Below you find the substitution energy and distance to the site's neighbours of 10 point defects in crystals that contain tin. None of these values were measured. They were calculated with SevenNet-l3i5 in SevenNet.

| crystal | crystal structure | defect | substitution energy (eV) | mean distance to neighbours (Å) |
|---|---|---|---|---|
| CdSnO3 | Pnma | Ga-doped, cell of 40 atoms | 0.99 | 2.0574 |
| SiSn3O8 | Cmmm | F-doped, cell of 24 atoms | -0.18 | 2.1966 |
| Zn3Al2SnO8 | Cm | Pb-doped, cell of 28 atoms | 6.64 | 2.2283 |
| Ge2Sn | P3m1 | Mn-doped, cell of 24 atoms | 1.09 | 2.4380 |
| Si2Sn | Cm | Ga-doped, cell of 36 atoms | -0.26 | 2.5214 |
| CuSn3O4 | – | P-doped, sheet, cell of 32 atoms | 3.45 | 2.6092 |
| Sr3Ti2SnO9 | P4/mmm | P-doped, cell of 30 atoms | 5.45 | 2.6345 |
| AuSn | NiAs type | Ti-doped, cell of 32 atoms | 0.33 | 2.7826 |
| ScAuSn | half-Heusler | Bi-doped, cell of 24 atoms | 0.34 | 2.8841 |
| Au5Sn | R32 | Pd-doped, cell of 24 atoms | 0.03 | 2.9453 |

We looked for a connection between the distance to the site's neighbours and the substitution energy. In this table, none is clearly visible. Let us start with the substitution energy. Pb-doped Zn3Al2SnO8 has the highest substitution energy in the table, at 6.64 eV. Ga-doped Si2Sn has the lowest, at -0.26 eV. The distance to the site's neighbours hardly differs between F-doped SiSn3O8 (2.1966 Å) and Pb-doped Zn3Al2SnO8 (2.2283 Å). The substitution energy differs clearly: -0.18 eV for F-doped SiSn3O8, 6.64 eV for Pb-doped Zn3Al2SnO8. All defects here are neutral. Their energies assume that atoms are exchanged with the pure elements.